### Screening crystals of space group R3c that contain oxygen by mean nearest-neighbour distance and lattice parameter c

The mean nearest-neighbour distance and lattice parameter c shown below for 8 crystals of space group R3c that contain oxygen were calculated with PBEsol, with every run done in the unnamed code.

| crystal | mean nearest-neighbour distance (Å) | c (Å) |
|---|---|---|
| InBiO3 | 2.1622 | 14.5779 |
| ScBiO3 | 2.1009 | 14.3068 |
| TiZnO3 | 1.8874 | 13.7165 |
| RuBiO3 | 2.0972 | 12.4173 |
| RuSbO3 | 2.0767 | 12.1223 |
| Ag3SbO4 | 2.0542 | 10.7815 |
| Ag3AsO4 | 1.8938 | 10.7406 |
| Ag3PO4 | 1.7877 | 10.6201 |

Of all the crystals in the table, InBiO3 has the largest lattice parameter c (14.5779 Å) and Ag3PO4 has the smallest lattice parameter c (10.6201 Å). Sorting the table by mean nearest-neighbour distance shows the lattice parameter c mostly increasing along with it. The trend has exceptions. RuSbO3 has a larger mean nearest-neighbour distance than TiZnO3 (2.0767 Å against 1.8874 Å), yet its lattice parameter c, 12.1223 Å, is smaller than that of TiZnO3, 13.7165 Å. Among the crystals that contain silver, 3 in number, the mean lattice parameter c is 10.7141 Å, against 13.4282 Å among the others.